Table of surface energy and mean nearest-neighbour distance for films that contain silver

We look at 13 films that contain silver in this table. The surface energy and mean nearest-neighbour distance were calculated with MACE-MPA-0, using MACE.

| crystal | crystal structure | film | surface energy (J/m²) | mean nearest-neighbour distance (Å) |
|---|---|---|---|---|
| AgAu5(100) | C2/m | 21.5 Å | 0.621 | 2.93 |
| Y3Ag2(100) | P4/mbm | 8.3 Å | 0.794 | 2.88 |
| Al4Ag3(100) | C2/m | 11.4 Å | 0.828 | 2.73 |
| AlAg(11-20) | WC type | 4.4 Å | 0.840 | 2.68 |
| CuAg(001) | C2/m | 17.2 Å | 0.893 | 2.62 |
| AlCuAg(100) | I4mm | 14.2 Å | 1.176 | 2.58 |
| AlCu2Ag2(11-20) | R3m | 5.6 Å | 0.923 | 2.55 |
| AlCoAg(100) | I4mm | 4.4 Å | 1.514 | 2.47 |
| CoAg(11-20) | R-3m | 5.4 Å | 1.025 | 2.47 |
| Ga2AgAsSe2(100) | I-4m2 | 8.0 Å | 0.350 | 2.47 |
| Ag2F(11-20) | CdI2 type | 4.6 Å | 0.639 | 2.44 |
| LaAgSO(100) | P4/nmm | 12.3 Å | 0.817 | 2.44 |
| Ag2O(11-20) | CdI2 type | 6.2 Å | 0.773 | 2.25 |

Sort the crystals by the surface energy, and the mean nearest-neighbour distance shows no clear pattern. AlCoAg(100) has the highest surface energy in the table, at 1.514 J/m². Ga2AgAsSe2(100) has the lowest surface energy, at 0.350 J/m². The 5 crystals that contain aluminium have a mean surface energy of 1.056 J/m². For the others the mean is 0.739 J/m².